# Calculated energy of the first bright exciton and exciton binding energy of crystals that contain barium

Here we have calculated the energy of the first bright exciton and exciton binding energy for 7 crystals that contain barium, using HSE06+BSE as the method and VASP 6.6.1 as the program, and collected the results in a table. The geometry of each crystal was taken from a previous relaxation, which used HSE06 as its method. The mean atomic mass in the table is not a result of the calculations. It follows directly from the chemical formula.

| crystal | mean atomic mass (u) | first bright exciton (eV) | binding energy of the lowest direct exciton (eV) |
|---|---|---|---|
| BaGeF6 (R-3m) | 40 | 7.1 | 2.265 |
| BaSnF6 (R-3m) | 46 | 6.0 | 2.152 |
| BaMoO4 (I4_1/a) | 50 | 4.0 | 2.053 |
| BaTiO3 (R3m) | 47 | 4.0 | 0.549 |
| BaTiO3 (Amm2) | 47 | 3.9 | 0.458 |
| Ba2Al3InO8 (P3) | 43 | 3.8 | 0.883 |
| BaTiO3 (P4mm) | 47 | 3.4 | 0.414 |

If we sort the table by exciton binding energy, BaGeF6 comes out on top with 2.265 eV, and BaTiO3 (P4mm) sits at the bottom with 0.414 eV. The energy of the first bright exciton and the exciton binding energy generally go up together here: where the energy of the first bright exciton is higher, the exciton binding energy is usually larger too.

Not every pair follows the trend, however. BaTiO3 (R3m) has a higher energy of the first bright exciton than Ba2Al3InO8, with 4.0 eV compared with 3.8 eV, but its exciton binding energy of 0.549 eV is smaller than the 0.883 eV of Ba2Al3InO8. The mean exciton binding energy is 0.474 eV for the 3 crystals that contain titanium and 1.838 eV for the crystals that remain.